Crystals that contain tin: longitudinal speed of sound, elastic constant C44 and maximum zone-centre phonon frequency without LO shift

The table below gives the longitudinal speed of sound, elastic constant C44 and maximum zone-centre phonon frequency without LO shift of 11 crystals that contain tin. I calculated all values with LDA in SIESTA.

```
crystal,longitudinal speed of sound (km/s),C44 (GPa),"max. phonon at Γ, no LO shift (cm⁻¹)"
Ba2ZrSnO6 (P4/mmm),6.707,93.96,740.5
SnO2 (rutile),6.500,83.53,742.5
SiGeSn2O8 (I-4m2),7.244,76.47,966.1
Si5Sn3 (P-43m),5.572,54.34,435.6
SnS2 (Fd-3m),4.298,35.82,321.6
LiAlPtSn (F-43m),3.933,33.04,347.6
SiSn6O8 (F-43m),3.772,29.46,835.9
SnPb2TeSe2 (I4/mmm),3.489,15.44,113.2
HgSnS2 (R-3m),3.584,12.56,215.4
GeSn (rock salt),3.769,8.68,137.2
Tl4SnS4 (P-43m),2.610,4.92,325.1
```

At 966.1 cm⁻¹, the maximum zone-centre phonon frequency without LO shift of SiGeSn2O8 is the highest in the set. The lowest maximum zone-centre phonon frequency without LO shift belongs to SnPb2TeSe2, with 113.2 cm⁻¹. Where one crystal has a higher maximum zone-centre phonon frequency without LO shift than another, its longitudinal speed of sound is in most cases higher too. SiSn6O8 does not fit this tendency: its maximum zone-centre phonon frequency without LO shift is higher than that of Si5Sn3 (835.9 cm⁻¹ against 435.6 cm⁻¹), yet its longitudinal speed of sound is lower (3.772 km/s against 5.572 km/s). Another case I found runs against the trend as well. For Tl4SnS4 the maximum zone-centre phonon frequency without LO shift is 325.1 cm⁻¹ and for GeSn it is 137.2 cm⁻¹, so Tl4SnS4 has the higher maximum zone-centre phonon frequency without LO shift. Even so, the longitudinal speed of sound of Tl4SnS4, 2.610 km/s, is lower than that of GeSn, 3.769 km/s.